I ran HSE06 calculations in VASP for 10 crystals that contain boron and collected their minimum direct gaps in the table below. Structural relaxation was done separately, with r2SCAN+D3(BJ), before the calculations reported here. Mean atomic mass is fixed by the formula, so it is not a result of these calculations.

```
crystal            mean atomic mass (u)  minimum direct gap (eV)
AlB7N8 (Fmm2)                     13.42                     5.08
AlB3N4 (Pmm2)                     14.43                     4.28
Al3B5N8 (Amm2)                    15.44                     4.06
Al3B5N8 (P-6m2)                   15.44                     4.06
AlB3N4 (P-6m2)                    14.43                     3.84
Al2GaB3N6 (P-6m2)                 20.01                     2.97
AlB2N3 (R32)                      15.10                     2.52
AlB2N3 (P-3m1)                    15.10                     1.69
AlB3P4 (Pmm2)                     22.91                     0.81
B2PN (P-6m2)                      16.65                     0.77
```

I find the largest minimum direct gap for AlB7N8, 5.08 eV, and the smallest minimum direct gap for B2PN, 0.77 eV. I see a tendency for the minimum direct gap to run against the mean atomic mass: where the mean atomic mass is higher, the minimum direct gap is mostly smaller. I find that Al3B5N8 (Amm2) and AlB2N3 (R32) break the tendency. Al3B5N8 (Amm2) has the higher mean atomic mass (15.44 u to 15.10 u), while its minimum direct gap, 4.06 eV, is larger than that of AlB2N3 (R32), 2.52 eV. A further counterexample is Al3B5N8 (P-6m2) compared with AlB2N3 (P-3m1). The mean atomic mass of Al3B5N8 (P-6m2) is higher (15.44 u vs. 15.10 u), while its minimum direct gap of 4.06 eV is larger than the 1.69 eV I computed for AlB2N3 (P-3m1).